Table of shear modulus, transverse speed of sound, elastic constant C12 and formation energy for crystals of space group R3m

Calculated shear modulus, transverse speed of sound, elastic constant C12 and formation energy for 12 crystals of space group R3m. Method: MACE-MPA-0. Code: MACE.

| crystal | shear modulus (GPa) | transverse speed of sound (km/s) | C12 (GPa) | formation energy (eV/atom) |
|---|---|---|---|---|
| Ge2Sn5Pb3 | 9.0 | 1.2 | 28 | 0.1716 |
| Ga2InB2Sb5 | 22.4 | 2.0 | 32 | 0.2435 |
| BeHgS2 | 24.3 | 2.1 | 40 | −0.4407 |
| Cu2SiGeAs2S2 | 27.3 | 2.4 | 51 | −0.2555 |
| MgAlGa3CdS8 | 28.0 | 2.7 | 61 | −0.7835 |
| SiGe7Sn2 | 28.9 | 2.4 | 45 | 0.0486 |
| CdGeN2 | 38.6 | 2.5 | 65 | 0.2508 |
| Al2AsP | 39.0 | 3.6 | 64 | −0.5505 |
| Ga2In5N7 | 52.9 | 2.9 | 81 | −0.0571 |
| TaWSiC | 55.7 | 2.1 | 108 | −0.1699 |
| NbWSiC | 59.4 | 2.5 | 121 | −0.2032 |
| NbCrSiC | 69.7 | 3.4 | 117 | −0.2796 |

Elastic constant C12 and shear modulus tend to rise together here. There are exceptions. Compare Cu2SiGeAs2S2 and SiGe7Sn2. Cu2SiGeAs2S2 has the higher elastic constant C12, 51 GPa against 45 GPa. But its shear modulus is lower, 27.3 GPa against 28.9 GPa.